**Crystals of space group Fd-3m: computed longitudinal speed of sound and maximum zone-centre phonon frequency without LO shift**

For 8 crystals of space group Fd-3m we compute the longitudinal speed of sound and maximum zone-centre phonon frequency without LO shift with SevenNet-l3i5 in SevenNet 0.13.0. The table gives the values. The formula fixes the mean atomic mass, so this column is not a calculated result.

| crystal | mean atomic mass (u) | longitudinal speed of sound (km/s) | max. phonon at Γ, no LO shift (cm⁻¹) |
|---|---|---|---|
| LiReO4 | 42.86 | 3.166 | 979 |
| Sc2Sn2O7 | 39.94 | 7.126 | 739 |
| Sr2NF | 52.06 | 4.632 | 401 |
| Sc2Zr2O7 | 34.94 | 7.366 | 763 |
| La2Mn2O7 | 45.43 | 6.676 | 538 |
| Sc2Ti2O7 | 27.06 | 8.729 | 782 |
| Cd2Ru2O7 | 49.00 | 6.244 | 639 |
| Sc2Hf2O7 | 50.81 | 6.333 | 795 |

The largest value of the longitudinal speed of sound belongs to Sc2Ti2O7 (8.729 km/s) and the smallest to LiReO4 (3.166 km/s). The longitudinal speed of sound and the mean atomic mass tend to run in opposite directions: where the longitudinal speed of sound is higher, the mean atomic mass is usually lower. A case that does not fit is the comparison of Sc2Hf2O7 (longitudinal speed of sound 6.333 km/s, mean atomic mass 50.81 u) with LiReO4 (longitudinal speed of sound 3.166 km/s, mean atomic mass 42.86 u), where the higher longitudinal speed of sound is accompanied by a higher mean atomic mass. Along the series Sc2Ti2O7 8.729 km/s, Sc2Zr2O7 7.366 km/s, Sc2Hf2O7 6.333 km/s, where only one element moves down its group, the longitudinal speed of sound falls at each step.